The table lists mean nearest-neighbour distance and net spin moment per atom for 7 films with (100) faces. All values are calculated with PBEsol in GPAW.

| crystal | crystal structure | film | mean nearest-neighbour distance (Å) | net moment per atom (μB) |
|---|---|---|---|---|
| TaMnGe4(100) | C2/m | 8.2 Å | 2.60 | 0.302 |
| CsMnP(100) | P4/nmm | 3.8 Å | 2.60 | 0.910 |
| LaFeGe3(100) | I4mm | 4.3 Å | 2.55 | 0.464 |
| HfMnAl2Ge2(100) | – | 8 Å, Hf at the surface | 2.47 | 0.372 |
| Fe2TeSe(100) | Pmmn | 7.8 Å | 2.39 | 0.584 |
| CoPdGe(100) | P4/nmm | 8.9 Å | 2.39 | 0.251 |
| Mn2SiGe(100) | P2_1 | 13.7 Å | 2.34 | 0.694 |

Mean nearest-neighbour distance and net spin moment per atom show no clear relation in this table.